For 15 crystals that contain indium, the density and volume per atom were calculated with PBE. The calculations were run in Quantum ESPRESSO 7.5, and the results are collected in the table below. The mean atomic mass is not a calculated result. It follows directly from the chemical formula.

<table>
<tr><th>crystal</th><th>density (g/cm³)</th><th>volume per atom (Å³)</th><th>mean atomic mass (u)</th></tr>
<tr><td>AlInSbN (Cm)</td><td>5.6</td><td>20.44</td><td>69.4</td></tr>
<tr><td>Ga3In2As3N2 (Imm2)</td><td>5.7</td><td>20.23</td><td>69.2</td></tr>
<tr><td>Sc4InN5 (C2/m)</td><td>5.1</td><td>11.79</td><td>36.5</td></tr>
<tr><td>Al2GaInSe6 (R3)</td><td>5.2</td><td>22.75</td><td>71.2</td></tr>
<tr><td>In3Sb2P (I-4m2)</td><td>5.2</td><td>32.81</td><td>103.2</td></tr>
<tr><td>YScInN3 (Cmcm)</td><td>6.1</td><td>13.19</td><td>48.5</td></tr>
<tr><td>GaInCo2Cu2 (P-6m2)</td><td>8.8</td><td>13.52</td><td>71.6</td></tr>
<tr><td>In6IrGe2O8 (Fm-3m)</td><td>7.1</td><td>15.82</td><td>67.9</td></tr>
<tr><td>CaIn2SbP (P6_3mc)</td><td>4.8</td><td>29.18</td><td>84.5</td></tr>
<tr><td>GaInTe2 (I222)</td><td>5.8</td><td>31.24</td><td>109.9</td></tr>
<tr><td>Ga3InSbAs3 (Pmm2)</td><td>5.2</td><td>26.64</td><td>83.8</td></tr>
<tr><td>Sc2AlIn3N6 (Pmmm)</td><td>6.4</td><td>11.82</td><td>45.4</td></tr>
<tr><td>TaNbIn2Fe4 (R-3m)</td><td>10.5</td><td>14.35</td><td>90.9</td></tr>
<tr><td>Na7InO4 (Cmmm)</td><td>2.6</td><td>17.90</td><td>28.3</td></tr>
<tr><td>Ga3In5N8 (P-4)</td><td>6.5</td><td>14.26</td><td>56.0</td></tr>
</table>

The volume per atom ranges from 11.79 Å³ for Sc4InN5 to 32.81 Å³ for In3Sb2P. Where the mean atomic mass is higher, the volume per atom is mostly larger too.

The tendency does not hold for GaInCo2Cu2 and Na7InO4. Of the two, GaInCo2Cu2 has the higher mean atomic mass, at 71.6 u compared with 28.3 u. Its volume per atom, however, is smaller: 13.52 Å³ compared with 17.90 Å³. With mean atomic masses of 71.2 u and 71.6 u, Al2GaInSe6 and GaInCo2Cu2 are close in mean atomic mass. In volume per atom they are far apart, at 22.75 Å³ and 13.52 Å³.